# Young's modulus, lattice parameter c and minimum optical phonon frequency computed for a set of crystals of space group P4/mbm

This table holds the Young's modulus, lattice parameter c and minimum optical phonon frequency for 9 crystals of space group P4/mbm. None of it is measured: the numbers were computed with PBEsol, using VASP 6.6.1.

```
crystal	Young's modulus (GPa)	c (Å)	min. optical phonon at Γ (cm⁻¹)
YB2C2	322	3.5095	157
NaSbO3	251	3.9686	103
LaB2C2	296	3.9122	123
Ga2Mo3	260	3.3226	52
Ti2IrSi2	308	3.8707	82
LiLa2Rh2	43	3.7706	31
Ta3B2	479	3.2689	145
Ti2PdSi2	258	3.7531	111
Ti2RuSi2	270	3.7779	64
```

The minimum optical phonon frequency ranges from 31 cm⁻¹ for LiLa2Rh2 up to 157 cm⁻¹ for YB2C2. On the whole, the minimum optical phonon frequency goes up as the Young's modulus goes up. Expect some exceptions. Take Ga2Mo3 (Young's modulus 260 GPa, minimum optical phonon frequency 52 cm⁻¹) and NaSbO3 (Young's modulus 251 GPa, minimum optical phonon frequency 103 cm⁻¹). The first has the higher Young's modulus, but its minimum optical phonon frequency is lower, which goes against the trend. The mean minimum optical phonon frequency is 142 cm⁻¹ among the 3 crystals that contain boron and 74 cm⁻¹ among the rest.